### Crystals of space group P31m: lattice parameter a, elastic constant C13 and Poisson's ratio

Calculated with PET-OMat-S in UPET 0.3.1, the lattice parameter a, elastic constant C13 and Poisson's ratio of 12 crystals of space group P31m are collected in the table below. Unlike the other columns, the mean atomic mass comes from the formula rather than from the calculations.

<table>
<tr><th>crystal</th><th>a (Å)</th><th>C13 (GPa)</th><th>mean atomic mass (u)</th><th>Poisson's ratio</th></tr>
<tr><td>Mg6Te5Se</td><td>7.885</td><td>25</td><td>71.90</td><td>0.34</td></tr>
<tr><td>AlGa2In3Sb6</td><td>7.869</td><td>20</td><td>103.45</td><td>0.27</td></tr>
<tr><td>Al5GaP2N4</td><td>5.881</td><td>68</td><td>26.88</td><td>0.26</td></tr>
<tr><td>Al6AsN5</td><td>5.682</td><td>77</td><td>25.57</td><td>0.25</td></tr>
<tr><td>Sc2AlIn3N6</td><td>6.049</td><td>90</td><td>45.45</td><td>0.32</td></tr>
<tr><td>Ga6AsN5</td><td>5.817</td><td>62</td><td>46.94</td><td>0.24</td></tr>
<tr><td>Ga3InSb2N6</td><td>5.713</td><td>47</td><td>54.30</td><td>0.39</td></tr>
<tr><td>AlGa2In3As6</td><td>7.295</td><td>23</td><td>80.03</td><td>0.26</td></tr>
<tr><td>Al2Ga3InN6</td><td>5.623</td><td>78</td><td>38.50</td><td>0.24</td></tr>
<tr><td>Cd5HgSeS5</td><td>7.350</td><td>35</td><td>83.49</td><td>0.35</td></tr>
<tr><td>In6AsN5</td><td>6.417</td><td>62</td><td>69.49</td><td>0.31</td></tr>
<tr><td>Al3GaB2N6</td><td>5.129</td><td>103</td><td>21.36</td><td>0.25</td></tr>
</table>

Taken over the whole table, a lower mean atomic mass is mostly found together with a higher elastic constant C13. The tendency does not hold for Sc2AlIn3N6 and Al5GaP2N4. Of the two, Sc2AlIn3N6 has the higher elastic constant C13 (90 GPa against 68 GPa), while its mean atomic mass is higher: 45.45 u against 26.88 u.